# Computed outward shift of the neighbours and maximum gap near the Fermi level of point defects in crystals that contain oxygen

For 6 point defects in crystals that contain oxygen, the outward shift of the neighbours and maximum gap near the Fermi level given here were computed at the PBE level using VASP.

| crystal | crystal structure | defect | mean outward shift of neighbours (Å) | max. gap near the Fermi level (eV) |
|---|---|---|---|---|
| MgO | wurtzite | Mg vacancy, cell of 35 atoms | 0.2 | 3.2 |
| Y2TaNbO8 | P2 | Nb-on-Y antisite (site 2 of 2), cell of 24 atoms | 0.0 | 3.2 |
| SrTiO3 | cubic perovskite | Sr-on-Ti antisite, cell of 35 atoms | 0.2 | 2.4 |
| SiGe3O8 | Immm | Si-on-Ge antisite (site 2 of 2), cell of 36 atoms | -0.1 | 1.9 |
| MgZnO2 | P3m1 | O vacancy (site 8 of 8), cell of 47 atoms | -0.2 | 1.5 |
| ZnCr2O4 | I4_1/amd | O vacancy, cell of 27 atoms | -0.1 | 0.8 |

Taken as a whole, the entries with a larger outward shift of the neighbours also show a larger maximum gap near the Fermi level in most cases. One departure concerns the Sr-on-Ti antisite in SrTiO3 and the Nb-on-Y antisite in Y2TaNbO8. The outward shift of the neighbours is 0.2 Å for the Sr-on-Ti antisite in SrTiO3 and 0.0 Å for the Nb-on-Y antisite in Y2TaNbO8, while the maximum gap near the Fermi level is 2.4 eV and 3.2 eV respectively, so the maximum gap near the Fermi level of the Sr-on-Ti antisite in SrTiO3 is smaller despite the larger outward shift of the neighbours.